Crystals of the CsCl type: longitudinal speed of sound and Debye temperature

Values for longitudinal speed of sound and Debye temperature of 6 crystals of the CsCl type come from HSE06 calculations run in the unnamed code. The mean atomic mass needs no calculation, just the formula.

| crystal | mean atomic mass (u) | longitudinal speed of sound (km/s) | elastic Debye temperature (K) |
|---|---|---|---|
| GaPd | 88 | 4.313 | 241.12 |
| FeSn | 87 | 4.626 | 247.04 |
| ScCu | 54 | 5.333 | 373.84 |
| AlPd | 67 | 5.606 | 379.50 |
| VMo | 73 | 5.980 | 315.27 |
| ScCo | 52 | 6.577 | 527.92 |

ScCo has the highest Debye temperature (527.92 K), GaPd the lowest (241.12 K). A higher Debye temperature usually goes with a lower mean atomic mass. AlPd breaks the pattern relative to ScCu, with a higher Debye temperature (379.50 K vs 373.84 K) but a higher mean atomic mass (67 u vs 54 u).